Calculated formation energy, volume per atom and density of crystals that contain niobium

We calculate the formation energy, volume per atom and density of 11 crystals that contain niobium with MACE-MPA-0 in MACE 0.3.16, and the following table reports the results. Unlike the other columns, the mean atomic mass requires no calculation, since the formula determines it.

```
crystal        structure  formation energy (eV/atom)  volume per atom (Å³)  density (g/cm³)  mean atomic mass (u)
Sr4Sc2TaNbO12     I4/mmm                     −3.2386                 13.77              5.5                    45
Sr2TiNbO6           I4/m                     −3.1189                 12.91              5.3                    41
Ta3NbO10            P4mm                     −2.8362                 19.14              4.9                    57
Na3TaNb2O9         P-3m1                     −2.6377                 12.80              5.0                    39
Sr2NbRuO6         P4/mmm                     −2.4840                 13.18              5.9                    47
Na2NbAuO4          P-6m2                     −1.5709                 15.67              5.3                    50
Zr2NbN3             C2/c                     −1.4890                 11.84              7.4                    53
ZrNb2Ru2N5          Imm2                     −0.5601                 10.88              8.4                    55
Ta3NbC4            P-6m2                     −0.4604                 13.11             10.8                    85
Nb5Te4              I4/m                     −0.3961                 21.67              8.3                   108
Nb3Sn              Pm-3n                     −0.1981                 19.02              8.7                    99
```

On the whole, the formation energy grows with the density, although the trend admits exceptions. Compare Sr4Sc2TaNbO12 with Na3TaNb2O9. The density of Sr4Sc2TaNbO12 is higher (5.5 g/cm³ against 5.0 g/cm³), while its formation energy is lower (−3.2386 eV/atom against −2.6377 eV/atom). For the 6 crystals that contain oxygen, the density averages 5.3 g/cm³. The remaining crystals average 8.7 g/cm³.